## Screening of films that contain oxygen by mean nearest-neighbour distance and minimum direct gap

The table below lists the mean nearest-neighbour distance and minimum direct gap of 15 films that contain oxygen, all calculated with LDA in SIESTA.

| crystal | crystal structure | film | mean nearest-neighbour distance (Å) | minimum direct gap (eV) |
|---|---|---|---|---|
| HfO2(100) | P4_2/nmc | 8.8 Å | 2.03 | 3.363 |
| HfTiO4(100) | I-4m2 | 7.8 Å | 1.89 | 3.312 |
| MgZnO2(110) | P4/mmm | 10.6 Å | 2.09 | 2.998 |
| Zr2TiO6(010) | – | 8 Å, Ti at the surface | 1.94 | 2.368 |
| HfSO(001) | P2_13 | 8.4 Å | 2.12 | 2.356 |
| Zr2HfO6(010) | – | 8 Å, Hf at the surface | 2.00 | 2.322 |
| TaVO5(010) | P2_1/m | 5.6 Å | 1.76 | 2.125 |
| MgO(110) | rock salt | 8.9 Å | 2.03 | 2.115 |
| GeO2(100) | rutile | 11.2 Å | 1.86 | 1.841 |
| ZnSiO3(100) | C2/m | 17.6 Å | 1.79 | 1.814 |
| Bi2SeO2(101) | I4/mmm | 7.5 Å | 2.34 | 1.693 |
| ZnO(100) | P4_2/mnm | 8.3 Å | 1.87 | 1.442 |
| SrW2O6(010) | C2/m | 17.6 Å | 1.94 | 1.310 |
| Ca4SbPO(100) | I4mm | 9.1 Å | 2.49 | 0.635 |
| SnO2(001) | rutile | 8.0 Å | 2.01 | 0.339 |

There is no clear link between the minimum direct gap and the mean nearest-neighbour distance in these results. Averaged over the 4 crystals that contain hafnium, the minimum direct gap is 2.838 eV. For the others it is 1.698 eV.